Table of phosphorus-doped crystals that contain carbon with distance to the site's neighbours and change in volume per atom

Below are 16 phosphorus-doped crystals that contain carbon. Their distance to the site's neighbours and change in volume per atom were calculated with MACE-MPA-0. The program was MACE.

```
crystal	crystal structure	defect	mean distance to neighbours (Å)	change in volume (%)
SrHfCO	R3m	P-doped, cell of 28 atoms	2.66	5.025
Zr2CN	P-3m1	P-doped, cell of 36 atoms	2.49	1.844
Zr3CN	R3c	P-doped, cell of 30 atoms	2.49	2.766
Zr2AlC	P6_3/mmc	P-doped, cell of 32 atoms	2.46	2.057
Hf3CN2	P-3m1	P-doped, cell of 24 atoms	2.43	2.967
Nb2CS	P6_3/mmc	P-doped, cell of 32 atoms	2.42	1.738
Si3GeSn2C4	P3m1	P-doped, cell of 40 atoms	2.39	2.897
TiTaC2	R-3m	P-doped, cell of 28 atoms	2.36	2.814
Si3Ge2C	Cm	P-doped, cell of 36 atoms	2.36	3.927
Ta2C	CdI2 type	P-doped, cell of 27 atoms	2.34	2.534
Ti6CN5	C2/m	P-doped, cell of 24 atoms	2.29	4.395
Si3GeC2	I-4m2	P-doped, cell of 30 atoms	2.24	3.820
SrHfB2C2	P-3m1	P-doped, cell of 24 atoms	1.94	5.253
SiC	P3m1	P-doped, cell of 40 atoms	1.85	-0.391
C	P6_3/mmc	P-doped, cell of 48 atoms	1.70	2.445
FeAg3C6N6	P-31m	P-doped, cell of 32 atoms	1.50	2.717
```

No crystal in the table has a change in volume per atom above that of P-doped SrHfB2C2, which is 5.253 %. No crystal has one below that of P-doped SiC, which is -0.391 %. There is no clear link between the distance to the site's neighbours and the change in volume per atom in this set. Averaged over the 3 crystals that contain hafnium, the change in volume per atom is 4.415 %. Averaged over the others, it is 2.582 %.